**Point defects in crystals that contain sulfur: distance to the site's neighbours, change in volume per atom and substitution energy**

The table lists 7 point defects in crystals that contain sulfur with their distance to the site's neighbours, change in volume per atom and substitution energy. All values were calculated with optB88-vdW in CP2K.

\begin{tabular}{lrrrrr}
\hline
crystal & crystal structure & defect & mean distance to neighbours (Å) & change in volume (\%) & substitution energy (eV) \\
\hline
HfSnS4 & P2/m & La-doped, +1.5\% biaxial strain in the (100) plane, cell of 24 atoms & 2.8381 & 0.339 & 1.10 \\
HfTiSn2S8 & Cm & Bi-doped, cell of 24 atoms & 2.7294 & 1.511 & 0.58 \\
HfWTe3S & P3m1 & In-doped, cell of 24 atoms & 2.7416 & 1.019 & 3.02 \\
Nb2WMoS8 & Pmm2 & Ta-doped, cell of 24 atoms & 2.4641 & 0.058 & -0.18 \\
NbSnSe2S2 & P3m1 & Ta-doped, cell of 24 atoms & 2.5781 & -0.013 & -0.09 \\
PtSnS4 & P-3m1 & Sb-doped, +2\% biaxial strain in the (0001) plane, cell of 24 atoms & 2.6717 & 0.171 & 0.98 \\
WS2 & P6\_3/mmc & Lu-doped, cell of 24 atoms & 2.5491 & 3.191 & 0.62 \\
\hline
\end{tabular}

In most cases, a crystal with a higher substitution energy also has a larger distance to the site's neighbours. This is a tendency, not a law. Among the departures from this tendency is In-doped HfWTe3S. Its substitution energy of 3.02 eV exceeds the 1.10 eV of La-doped HfSnS4, whereas its distance to the site's neighbours (2.7416 Å) is smaller than the 2.8381 Å found for La-doped HfSnS4. The defect energies refer to neutral defects. Atoms that are added or removed come from or go to the pure elements.